The table below lists the maximum shift of a host atom and outward shift of the neighbours of 13 point defects in crystals that contain titanium, all calculated with EAM in LAMMPS.

<table>
<tr><th>crystal</th><th>crystal structure</th><th>defect</th><th>max. shift of a host atom (Å)</th><th>mean outward shift of neighbours (Å)</th></tr>
<tr><td>Ti2Ag</td><td>I4/mmm</td><td>Ag-on-Ti antisite, cell of 27 atoms</td><td>0.01</td><td>0.00</td></tr>
<tr><td>TiTaNi4</td><td>F-43m</td><td>Ti vacancy, cell of 23 atoms</td><td>0.01</td><td>-0.01</td></tr>
<tr><td>Ti6AgAu</td><td>Fm-3m</td><td>Ag-on-Ti antisite, cell of 32 atoms</td><td>0.01</td><td>0.00</td></tr>
<tr><td>TiAl</td><td>P4/mmm</td><td>Ti-on-Al antisite, cell of 32 atoms</td><td>0.02</td><td>0.01</td></tr>
<tr><td>Ti3Al</td><td>P6_3/mmc</td><td>Al-on-Ti antisite, cell of 24 atoms</td><td>0.02</td><td>-0.01</td></tr>
<tr><td>Ti2Al5</td><td>R-3m</td><td>Al-on-Ti antisite, cell of 28 atoms</td><td>0.03</td><td>-0.01</td></tr>
<tr><td>ZrTi2</td><td>P6/mmm</td><td>Ti-on-Zr antisite, cell of 36 atoms</td><td>0.03</td><td>-0.02</td></tr>
<tr><td>TiTaAl6</td><td>P4/mmm</td><td>Al-on-Ta antisite, cell of 32 atoms</td><td>0.03</td><td>0.00</td></tr>
<tr><td>TiAl3</td><td>Cmmm</td><td>Al vacancy (next to 10 Al and 2 Ti), cell of 35 atoms</td><td>0.04</td><td>-0.01</td></tr>
<tr><td>TiW</td><td>CsCl type</td><td>Ti-on-W antisite, cell of 32 atoms</td><td>0.05</td><td>-0.01</td></tr>
<tr><td>TiTa3</td><td>Fm-3m</td><td>Ti vacancy, cell of 31 atoms</td><td>0.08</td><td>-0.08</td></tr>
<tr><td>Zr2Ti3</td><td>Cm</td><td>Ti vacancy (site 4 of 6), cell of 29 atoms</td><td>0.13</td><td>-0.04</td></tr>
<tr><td>TiNi</td><td>P2_1/m</td><td>Ni vacancy, −1.5% biaxial strain in the (010) plane, cell of 23 atoms</td><td>0.44</td><td>-0.04</td></tr>
</table>

Crystals with a larger outward shift of the neighbours mostly have a smaller maximum shift of a host atom, though not in every case. The Al-on-Ta antisite in TiTaAl6 and the Ti vacancy in TiTaNi4 go against this. The Al-on-Ta antisite in TiTaAl6 has the larger outward shift of the neighbours of the two (0.00 Å against -0.01 Å), yet its maximum shift of a host atom is larger: 0.03 Å against 0.01 Å. The Ti-on-W antisite in TiW and the Ti-on-Zr antisite in ZrTi2 are another exception: the Ti-on-W antisite in TiW has the larger outward shift of the neighbours (-0.01 Å against -0.02 Å), yet its maximum shift of a host atom is larger (0.05 Å against 0.03 Å).